Ionisation energy, electron affinity and surface energy for a set of films that contain tin

Data: ionisation energy, electron affinity and surface energy of 17 films that contain tin, each value calculated in VASP 6.6.1 with PBEsol.

```
crystal,crystal structure,film,ionisation energy (eV),electron affinity (eV),surface energy (J/m²)
SnO2(001),P4_2/mnm,6.4 Å,6.9,6.069,1.84
Cd2SnTeSe2(11-20),P3m1,8.4 Å,4.4,4.126,0.36
SnTe(001),rock salt,9.4 Å,4.1,3.916,0.28
Li2SnN2(10-11),P-3m1,10.0 Å,3.0,2.268,1.44
SnSeS(110),I4_1md,10.6 Å,5.8,5.278,0.34
Sn2SeS(100),Pmn2_1,8.2 Å,5.1,4.155,0.40
SnPb2Te2Se(100),Imm2,8.9 Å,4.4,3.944,0.32
GeSnTeSe(010),Cm,6.3 Å,4.6,4.174,0.40
Ca3SnH2(110),Cmcm,13.8 Å,2.9,2.735,0.88
CdSn3Se4(10-10),R-3m,6.0 Å,4.8,4.677,0.38
Sn2SeS3(110),Imm2,5.2 Å,5.7,4.660,0.35
Ge3SnTe4(010),Cm,10.6 Å,4.6,4.236,0.39
ZnSnSbAs(11-20),R3m,4.3 Å,4.9,4.272,0.47
GeSn4Te2S3(010),R3m,6.2 Å,4.6,4.179,0.40
Ge4SnTe3Se2(010),Cm,6.2 Å,4.8,4.302,0.42
Na2CdSnSe4(010),C2/m,8.0 Å,5.4,3.915,0.26
CdSnO3(11-20),R-3,11.0 Å,6.9,5.793,1.21
```

A higher ionisation energy generally goes with a larger electron affinity. An exception: Na2CdSnSe4(010), with a higher ionisation energy than Ge3SnTe4(010) (5.4 eV against 4.6 eV), has an electron affinity of 3.915 eV, which is smaller than the 4.236 eV of Ge3SnTe4(010).